# Lanthanum vacancies: outward shift of the neighbours, defect formation energy, maximum shift of a host atom and density of states near the Fermi level

Here are outward shift of the neighbours, defect formation energy, maximum shift of a host atom and density of states near the Fermi level for 12 lanthanum vacancies. Every value was calculated with PBEsol, using the unnamed plane-wave code.

```
crystal      crystal structure                                                                  defect  mean outward shift of neighbours (Å)  defect formation energy (eV)  max. shift of a host atom (Å)  DOS within 0.4 eV of the Fermi level (states/eV per atom)
La6MgAl                 P4/mmm              La vacancy (next to 2 Al, 8 La and 2 Mg), cell of 31 atoms                                -0.104                         1.386                            0.3                                                        1.3
LaNi5                   P6/mmm                                            La vacancy, cell of 35 atoms                                -0.093                         4.881                            0.3                                                        1.2
LaIr3                     R-3m                             La vacancy (20-fold site), cell of 35 atoms                                -0.067                         2.880                            0.4                                                        0.9
La3Pt3Bi4                I-43d                                            La vacancy, cell of 39 atoms                                -0.046                         4.567                            0.2                                                        0.8
LaMgGa                   P-62m                                            La vacancy, cell of 26 atoms                                -0.021                         2.971                            0.2                                                        0.6
LaS                  rock salt                                            La vacancy, cell of 31 atoms                                 0.002                        -1.614                            0.0                                                        0.5
LaSn3               Cu3Au type                                            La vacancy, cell of 31 atoms                                -0.145                         2.714                            0.1                                                        0.5
LaSi2                 I4_1/amd                                            La vacancy, cell of 29 atoms                                -0.037                         4.008                            0.1                                                        0.5
LaGa3Pd2                P6/mmm                                            La vacancy, cell of 35 atoms                                -0.035                         4.399                            0.1                                                        0.5
La2AuPt3Si4               Amm2              La vacancy (next to 2 Au, 8 Pt and 8 Si), cell of 29 atoms                                -0.024                         4.851                            0.1                                                        0.4
LaGa3Cu                   I4mm                                            La vacancy, cell of 24 atoms                                -0.032                         4.282                            0.1                                                        0.4
LaAl2Ge2                 P-3m1  La vacancy, −1.5% biaxial strain in the (0001) plane, cell of 44 atoms                                -0.093                         2.902                            0.1                                                        0.3
```

Crystals with a higher density of states near the Fermi level mostly have a larger maximum shift of a host atom as well, though not in every case. Against the tendency, the La vacancy in LaS and the La vacancy in LaAl2Ge2 stand the other way round in maximum shift of a host atom: the La vacancy in LaS has the higher density of states near the Fermi level (0.5 states/eV per atom vs. 0.3 states/eV per atom), but a maximum shift of a host atom of 0.0 Å, which is smaller than 0.1 Å. The La vacancy in La6MgAl has the highest density of states near the Fermi level here (1.3 states/eV per atom), and the La vacancy in LaAl2Ge2 the lowest (0.3 states/eV per atom).